# Formation energy, density and mean nearest-neighbour distance of crystals that contain indium

Table entries give the formation energy, density and mean nearest-neighbour distance for 8 crystals that contain indium. These values come from PBEsol calculations carried out in the unnamed plane-wave code. The mean atomic mass is determined by the formula and does not depend on the calculations.

\begin{tabular}{lrrrrr}
\hline
crystal & structure & formation energy (eV/atom) & density (g/cm³) & mean atomic mass (u) & mean nearest-neighbour distance (Å) \\
\hline
Cs2InAgBrCl5 & I4mm & -1.4243 & 4.309 & 74.57 & 2.79 \\
Y7ScIn4N12 & I4/mmm & -1.1518 & 6.605 & 53.94 & 2.36 \\
Ca2InN & Cmcm & -0.7641 & 4.068 & 52.25 & 2.49 \\
Al3Ga2InAs2P4 & Cm & -0.4049 & 3.846 & 50.75 & 2.39 \\
Al2In3P5 & I-4m2 & -0.3405 & 3.946 & 55.33 & 2.46 \\
AlIn2AsP2 & P3m1 & -0.2750 & 4.444 & 65.58 & 2.49 \\
In4Bi3Sb & I4mm & -0.0028 & 8.695 & 151.00 & 3.07 \\
In2AuP3 & P3m1 & 0.0057 & 6.086 & 86.59 & 2.47 \\
\hline
\end{tabular}

The density ranges from 3.846 g/cm³ for Al3Ga2InAs2P4 to 8.695 g/cm³ for In4Bi3Sb. Crystals with a higher mean atomic mass tend to have a higher density as well. The tendency does not hold for Cs2InAgBrCl5 and Y7ScIn4N12. Of the two, Cs2InAgBrCl5 has the higher mean atomic mass, at 74.57 u compared with 53.94 u. Its density, however, is lower: 4.309 g/cm³ compared with 6.605 g/cm³. Heavier atoms do not make Cs2InAgBrCl5 denser than Y7ScIn4N12. The atoms of Cs2InAgBrCl5 occupy more room, 28.74 Å³ per atom compared with 13.56 Å³. Because density is mean atomic mass over volume per atom, the larger volume leads to the lower density. A mean density of 4.079 g/cm³ is found for the 3 crystals that contain aluminium. The rest of the table gives a mean of 5.953 g/cm³.